The change in volume per atom and distance to the site's neighbours of point defects in crystals that contain lithium

For 15 point defects in crystals that contain lithium, the change in volume per atom and distance to the site's neighbours come from calculations with r2SCAN in VASP 6.6.1. The table collects them.

| crystal | crystal structure | defect | change in volume (%) | mean distance to neighbours (Å) |
|---|---|---|---|---|
| LiYGa4 | P-6m2 | 16.7% Hf | -1.2 | 3.085 |
| LiYSe2 | R-3m | 25% Zr | -3.3 | 2.762 |
| Li4Mg3Cd | R-3m | Cu-doped, cell of 32 atoms | -2.8 | 2.761 |
| Li8TeS3 | Pm-3m | Br-doped, cell of 48 atoms | -1.3 | 2.727 |
| LiZn3 | P6_3/mmc | 5.56% Ag | 1.3 | 2.722 |
| LiGa2Ir | Heusler | Sn-doped, cell of 32 atoms | 1.8 | 2.691 |
| LiFeP | P4/nmm | 25% Cu | -4.1 | 2.684 |
| Li3BrCl2 | Immm | Se-doped, cell of 30 atoms | 0.2 | 2.677 |
| Li2Te | antifluorite | 25% As | -5.7 | 2.637 |
| LiNbO2 | P6_3/mmc | Ca-doped, cell of 32 atoms | 3.9 | 2.227 |
| SrLi2Nb2O7 | Cmcm | F-doped, cell of 24 atoms | 0.9 | 2.140 |
| Li3Ti4O8 | C2/m | 25% Hf | 4.6 | 2.086 |
| Li2O | R-3m | 12.5% N, +2% biaxial strain in the (111) plane | 2.0 | 2.050 |
| LiIO3 | P6_3 | Sn-doped, cell of 30 atoms | -9.5 | 2.031 |
| Li2GeO3 | Cmc2_1 | Si-doped, cell of 36 atoms | -1.3 | 1.649 |

In this table, the distance to the site's neighbours and the change in volume per atom show no clear relation. The distance to the site's neighbours ranges from 1.649 Å for Si-doped Li2GeO3 to 3.085 Å for LiYGa4 with 16.7% Hf. Compare Li2O with 12.5% N (distance to the site's neighbours 2.050 Å, change in volume per atom 2.0 %) with Sn-doped LiIO3 (distance to the site's neighbours 2.031 Å, change in volume per atom -9.5 %). The distances to the site's neighbours nearly match, the changes in volume per atom do not.